### Table of density, lattice parameter c, mean nearest-neighbour distance and formation energy for crystals of space group R3 that contain oxygen

For 7 crystals of space group R3 that contain oxygen, I ran r2SCAN calculations in the unnamed code and collected the density, lattice parameter c, mean nearest-neighbour distance and formation energy in the table below.

| crystal | density (g/cm³) | c (Å) | mean nearest-neighbour distance (Å) | formation energy (eV/atom) |
|---|---|---|---|---|
| CdBiO3 | 8.51 | 14.76 | 2.1737 | −1.1504 |
| CdSbO3 | 6.93 | 14.58 | 2.0834 | −1.3443 |
| Cd2BiSbO6 | 7.92 | 14.50 | 2.0860 | −1.3925 |
| TaNbH2O6 | 6.88 | 14.37 | 1.5511 | −2.1000 |
| TaNbAg2O6 | 7.98 | 13.81 | 2.0228 | −2.1531 |
| Na2TaNbO6 | 5.81 | 13.69 | 2.0050 | −2.8155 |
| Li2TaNbO6 | 6.05 | 13.84 | 1.9244 | −2.8700 |

The lattice parameter c ranges from 13.69 Å for Na2TaNbO6 up to 14.76 Å for CdBiO3. There is a tendency for the formation energy to be higher where the lattice parameter c is larger. Li2TaNbO6 has a larger lattice parameter c than TaNbAg2O6 (13.84 Å vs. 13.81 Å), yet the formation energy of Li2TaNbO6 is lower: −2.8700 eV/atom vs. −2.1531 eV/atom. For the 4 crystals that contain niobium, the mean lattice parameter c comes to 13.93 Å, compared with 14.61 Å for all other entries. Compare TaNbAg2O6 and Li2TaNbO6: almost equal in lattice parameter c (13.81 Å vs. 13.84 Å), yet the formation energy differs clearly (−2.1531 eV/atom vs. −2.8700 eV/atom).